This table contains 10 point defects in crystals that contain arsenic. Their outward shift of the neighbours, maximum gap near the Fermi level and maximum shift of a host atom were not taken from experiment but calculated with PBEsol in VASP 6.6.1.

| crystal | crystal structure | defect | mean outward shift of neighbours (Å) | max. gap near the Fermi level (eV) | max. shift of a host atom (Å) |
|---|---|---|---|---|---|
| In3AsP2 | P3m1 | P-on-As antisite, cell of 24 atoms | -0.1 | 0.208 | 0.073 |
| MgCd2AsP | P3m1 | Cd vacancy (next to 3 As, 3 Cd and 1 P), cell of 29 atoms | -0.2 | 0.241 | 0.263 |
| B2SbAs | R3m | B vacancy (next to 3 As and 1 Sb), cell of 31 atoms | 0.0 | 0.243 | 0.166 |
| AlGa5As3P3 | Pmm2 | As vacancy (site 3 of 3), cell of 23 atoms | -0.2 | 0.246 | 1.055 |
| AlGa4As5 | R3m | Ga vacancy (site 1 of 4), cell of 29 atoms | -0.3 | 0.282 | 0.331 |
| Ga2AsP | R3m | Ga-on-P antisite (site 2 of 2), cell of 32 atoms | 0.1 | 0.353 | 0.081 |
| AlGaSbAs | R3m | Sb vacancy, cell of 27 atoms | -0.4 | 0.444 | 0.664 |
| Al5As2P3 | R3m | Al vacancy (site 2 of 5), cell of 29 atoms | -0.3 | 0.594 | 0.311 |
| AlGa4As4P | R3m | P-on-As antisite (site 1 of 4), cell of 30 atoms | -0.1 | 0.808 | 0.065 |
| AlGaAsP | Pmm2 | As-on-P antisite, cell of 32 atoms | 0.1 | 1.130 | 0.069 |

Crystals with a larger outward shift of the neighbours tend to have a smaller maximum shift of a host atom. An exception to this tendency is the Ga-on-P antisite in Ga2AsP: its outward shift of the neighbours is larger than that of the P-on-As antisite in AlGa4As4P (0.1 Å against -0.1 Å), yet its maximum shift of a host atom is larger (0.081 Å against 0.065 Å). A further exception is found for the As vacancy in AlGa5As3P3 and the Ga vacancy in AlGa4As5: the outward shift of the neighbours of the As vacancy in AlGa5As3P3 is larger (-0.2 Å against -0.3 Å), yet its maximum shift of a host atom is larger (1.055 Å against 0.331 Å). At the upper end of the range of maximum shift of a host atom lies the As vacancy in AlGa5As3P3 with 1.055 Å. At the lower end lies the P-on-As antisite in AlGa4As4P with 0.065 Å.